For 9 crystals of space group I4mm, the volume per atom and density of states near the Fermi level were calculated with PBEsol, using Quantum ESPRESSO 7.5. The values are collected below. Unlike the other columns, the mean atomic mass comes from the formula, not from the calculations.

| crystal | mean atomic mass (u) | volume per atom (Å³) | DOS within 0.2 eV of the Fermi level (states/eV per atom) |
|---|---|---|---|
| MoSiGe | 65.55 | 14.016 | 0.124 |
| CuAgAu | 122.80 | 14.984 | 0.298 |
| Ti2NbCN2 | 38.11 | 9.928 | 0.312 |
| W2MoSi3C3 | 64.88 | 11.304 | 0.381 |
| SrCaRuO4 | 41.82 | 12.787 | 0.461 |
| BaSrIrO4 | 68.74 | 14.335 | 0.533 |
| ZrTiVN3 | 38.68 | 10.029 | 0.547 |
| TiCu2AgW | 93.33 | 14.118 | 0.857 |
| La2Sc2SiSn | 85.75 | 26.294 | 1.364 |

The largest volume per atom in the set belongs to La2Sc2SiSn at 26.294 Å³, the smallest to Ti2NbCN2 at 9.928 Å³. Sorting by mean atomic mass roughly sorts by volume per atom as well, in the same direction. Compare CuAgAu and La2Sc2SiSn: the mean atomic mass is 122.80 u for CuAgAu and 85.75 u for La2Sc2SiSn, while the volume per atom is 14.984 Å³ and 26.294 Å³. So here the higher mean atomic mass goes with the smaller volume per atom. The mean volume per atom is 17.205 Å³ for the 3 crystals that contain silicon and 12.697 Å³ for those that do not. Not all of these crystals are necessarily possible to make. The calculations do not settle that, and some exist only on paper.